## Crystals that contain zinc: band gaps

For 7 crystals that contain zinc the calculated band gaps are given below. The calculations used HSE06@PBE and were run in GPAW. The crystal structures had been relaxed with PBE before these calculations. The mean atomic mass is not a calculated result. It follows directly from the formula.

\begin{tabular}{lrrr}
\hline
crystal & structure & mean atomic mass (u) & band gap (eV) \\
\hline
Zn2SnO3 & P6\_3mc & 49.58 & 0.98 \\
Zn2CdTeSe2 & P3m1 & 88.12 & 1.16 \\
ZnS & NiAs type & 48.72 & 1.36 \\
Zn3Sb2O8 & C2/c & 43.67 & 3.07 \\
HfZn4Si2GeN8 & P1 & 42.55 & 3.72 \\
Mg2ZnO3 & P-3m1 & 27.00 & 4.68 \\
MgZnF4 & Cmmm & 27.61 & 7.31 \\
\hline
\end{tabular}

Crystals with a higher mean atomic mass tend to have a smaller band gap, though not in every case. The tendency does not hold for Zn2CdTeSe2 and Zn2SnO3. Although Zn2CdTeSe2 has the higher mean atomic mass, 88.12 u compared with 49.58 u, its band gap of 1.16 eV is larger than the 0.98 eV of Zn2SnO3.